# Overview of minimum optical phonon frequency, effective hole mass, lattice parameter a and maximum zone-centre phonon frequency without LO shift in crystals of space group Immm that contain sulfur

Calculated with PBEsol in VASP, the minimum optical phonon frequency, effective hole mass, lattice parameter a and maximum zone-centre phonon frequency without LO shift of 6 crystals of space group Immm that contain sulfur are collected in the table below.

```
crystal	min. optical phonon at Γ (cm⁻¹)	hole mass (mₑ)	a (Å)	max. phonon at Γ, no LO shift (cm⁻¹)
Na2PtS2	85.55	1.089	3.5176	354
Sc2TeS2	48.68	0.246	3.8544	331
Ca5Se4S	78.62	0.396	4.1189	264
Mg5Se4S	88.54	0.565	3.8123	312
Cs2PtS2	47.88	0.991	3.6842	346
Ba5Se4S	49.18	0.479	4.5976	191
```

With 1.089 mₑ, Na2PtS2 has the largest effective hole mass listed, while Sc2TeS2 has the smallest at 0.246 mₑ. Effective hole mass and lattice parameter a tend to move in opposite directions here: a larger lattice parameter a mostly comes with a smaller effective hole mass. Compared with Sc2TeS2, Ba5Se4S has the larger lattice parameter a (4.5976 Å against 3.8544 Å), yet its effective hole mass, at 0.479 mₑ against 0.246 mₑ, is larger.